Calculated maximum atomic spin moment and gap between filled and empty levels of indium-doped crystals

We list 8 indium-doped crystals in the table below. Each row shows the maximum atomic spin moment and gap between filled and empty levels of one crystal. These values were computed with PBEsol in GPAW 26.7.0.

```
crystal	crystal structure	defect	max. spin moment of an atom (μB)	gap between filled and empty levels (eV)
ZrTi3O8	C222	In-doped, cell of 36 atoms	0.3	0.22
RbSn2P3O12	R-3	In-doped, cell of 36 atoms	0.0	0.00
MgTiO3	R3c	In-doped, cell of 40 atoms	0.1	0.00
CsCdBr3	P6_3/mmc	In-doped, cell of 30 atoms	0.2	0.15
ScVO4	I4_1/a	In-doped, cell of 24 atoms	0.3	0.16
MgZnSn2O6	R3	In-doped, cell of 40 atoms	0.1	0.00
Cs2PdCl4	P4/mmm	In-doped, cell of 28 atoms	0.2	0.27
SnO2	–	In-doped, sheet, cell of 36 atoms	0.1	0.00
```

The table shows a tendency. The maximum atomic spin moment mostly grows with the gap between filled and empty levels. In-doped Cs2PdCl4 and In-doped ScVO4 form an exception. In-doped Cs2PdCl4 has the larger gap between filled and empty levels of the two, with 0.27 eV against 0.16 eV. Its maximum atomic spin moment, however, is smaller, with 0.2 μB against 0.3 μB. The 3 crystals that contain tin have a mean gap between filled and empty levels of 0.00 eV. The remaining crystals have a mean of 0.16 eV.